All values in this table were calculated with PET-OMAD-S, using UPET. It covers the shear modulus and maximum zone-centre phonon frequency without LO shift of 18 crystals that contain zirconium.

| crystal | shear modulus (GPa) | max. phonon at Γ, no LO shift (cm⁻¹) |
|---|---|---|
| ZrZnAg2 (Heusler) | 21.33 | 184.8 |
| Sc2ZrAs2Se2 (Pmmm) | 43.77 | 273.4 |
| Zr4As5P3 (Pm) | 75.41 | 341.6 |
| ZrVPd2Si4 (Pmmm) | 42.53 | 344.2 |
| Ca2ZrSnS6 (P2_1/c) | 30.31 | 365.9 |
| ZrTaSi4 (F222) | 106.45 | 402.9 |
| Zr3TiSi4 (Pm) | 91.91 | 409.9 |
| ZrTiV2Si4 (Pm) | 98.12 | 478.4 |
| PbZrO3 (cubic perovskite) | 76.15 | 534.9 |
| ZrW3N4 (Pm-3m) | 114.56 | 568.1 |
| Zr4Al2CN (P-3m1) | 82.86 | 587.5 |
| Zr2Ti3N5 (C2/m) | 138.26 | 613.3 |
| Zr2HfN3 (Cm) | 145.85 | 635.9 |
| Li3Zr2Ir3B (R3m) | 48.01 | 659.9 |
| ZrHf3CN3 (Pm) | 144.56 | 691.7 |
| ZrTa4WC6 (P3m1) | 157.61 | 707.1 |
| ZrTiW2C4 (C2/m) | 177.67 | 741.0 |
| Zr5SiN8 (F-43m) | 102.84 | 795.0 |

Crystals with a higher maximum zone-centre phonon frequency without LO shift generally had a higher shear modulus as well. Li3Zr2Ir3B and ZrTaSi4 went against this trend. Li3Zr2Ir3B had the higher maximum zone-centre phonon frequency without LO shift of the two (659.9 cm⁻¹ against 402.9 cm⁻¹), yet its shear modulus was lower: 48.01 GPa against 106.45 GPa. The upper end of the maximum zone-centre phonon frequency without LO shift range was 795.0 cm⁻¹, for Zr5SiN8. The lower end was 184.8 cm⁻¹, for ZrZnAg2. Of the entries, 4 contain carbon. Their mean maximum zone-centre phonon frequency without LO shift was 681.8 cm⁻¹, against 472.0 cm⁻¹ for the others.